**Calculated band gap and effective electron mass of crystals that contain magnesium**

The table below lists the band gap and effective electron mass of 7 crystals that contain magnesium, as calculated with PBE in GPAW. No calculation is needed for the mean atomic mass, since it follows from the formula alone.

```json
[
  {"crystal": "Mg2Cd2TeSe3", "structure": "P3m1", "band gap (eV)": 0.929, "electron mass (mₑ)": 0.1, "mean atomic mass (u)": 79.74},
  {"crystal": "MgTe", "structure": "P6_3mc", "band gap (eV)": 2.361, "electron mass (mₑ)": 0.2, "mean atomic mass (u)": 75.95},
  {"crystal": "MgZnSe2", "structure": "R-3m", "band gap (eV)": 0.329, "electron mass (mₑ)": 0.2, "mean atomic mass (u)": 61.91},
  {"crystal": "MgZnSnO4", "structure": "Pmma", "band gap (eV)": 1.125, "electron mass (mₑ)": 0.2, "mean atomic mass (u)": 38.91},
  {"crystal": "Mg2HfTiO6", "structure": "Pmm2", "band gap (eV)": 2.807, "electron mass (mₑ)": 0.5, "mean atomic mass (u)": 37.10},
  {"crystal": "Mg2SnO4", "structure": "Imma", "band gap (eV)": 2.581, "electron mass (mₑ)": 0.3, "mean atomic mass (u)": 33.05},
  {"crystal": "SrCaMg2H8", "structure": "P-3m1", "band gap (eV)": 2.519, "electron mass (mₑ)": 0.6, "mean atomic mass (u)": 15.36}
]
```

Looking at the band gap column, Mg2HfTiO6 stands at the top with 2.807 eV, whereas MgZnSe2, at 0.329 eV, has the smallest band gap of the table. Across the table, crystals with a larger effective electron mass mostly have a larger band gap as well, although the link is not strict. Not every pair fits the tendency. The effective electron mass of MgZnSe2 (0.2 mₑ) is larger than that of Mg2Cd2TeSe3 (0.1 mₑ), but the band gap of MgZnSe2, 0.329 eV, is smaller than the 0.929 eV found for Mg2Cd2TeSe3. Band gaps calculated with PBE are usually smaller than measured ones.